# Calculated band gap and refractive index at 193 nm of crystals that contain selenium

We calculated the band gap and refractive index at 193 nm of 7 crystals that contain selenium with MS-PBEl. The calculations used VASP 6.6.1. The table gives the results. Before these calculations, all structures had been relaxed with r2SCAN.

| crystal | band gap (eV) | refractive index at 193 nm |
|---|---|---|
| ZnCdW2Se8 (P2) | 0.0 | 1.92 |
| ZnWSe4 (Pnc2) | 0.0 | 1.91 |
| AlGa3Te2Se2S2 (P1) | 2.2 | 1.98 |
| Ga2TeSeS (Cc) | 2.2 | 1.89 |
| Al3GaTe2Se2S2 (P1) | 2.2 | 2.12 |
| AlGaTeSeS (Cc) | 2.3 | 2.06 |
| Al2TeSeS (Cc) | 3.0 | 2.16 |

The refractive index at 193 nm ranges from 1.89 for Ga2TeSeS to 2.16 for Al2TeSeS. Crystals with a larger band gap tend to have a higher refractive index at 193 nm. Ga2TeSeS and ZnCdW2Se8 go against this trend. The band gap of Ga2TeSeS is larger (2.2 eV against 0.0 eV). Yet its refractive index at 193 nm is lower: 1.89 against 1.92.